Crystals of space group P6/mmm that contain boron: volume per atom and density

The table holds 13 crystals of space group P6/mmm that contain boron. It lists their volume per atom and density. GPAW was used to compute these with LDA. Mean atomic mass is taken from the formula. It is not part of the computed results.

```
crystal   volume per atom (Å³)  mean atomic mass (u)  density (g/cm³)
VB2                        7.5                    24            5.348
TiB2                       8.2                    23            4.697
AlB2                       8.2                    16            3.264
NbB2                       8.9                    38            7.129
ScNbB4                     9.1                    30            5.504
HfNbB4                     9.2                    52            9.467
ZrNbB4                     9.3                    38            6.744
HfB2                       9.5                    67           11.626
LuCo3B2                   10.0                    62           10.300
YCo3B2                    10.3                    48            7.741
YRu3B2                    12.6                    69            9.121
LaYRu6B4                  12.8                    73            9.487
LaRu3B2                   13.0                    77            9.860
```

The volume per atom ranges from 7.5 Å³ to 13.0 Å³. The low end is VB2. The high end is LaRu3B2. The volume per atom mostly grows with the mean atomic mass. A few crystals may break this pattern. HfB2 and YCo3B2 go against this tendency. HfB2 has the higher mean atomic mass, 67 u against 48 u. Yet its volume per atom is smaller, 9.5 Å³ against 10.3 Å³.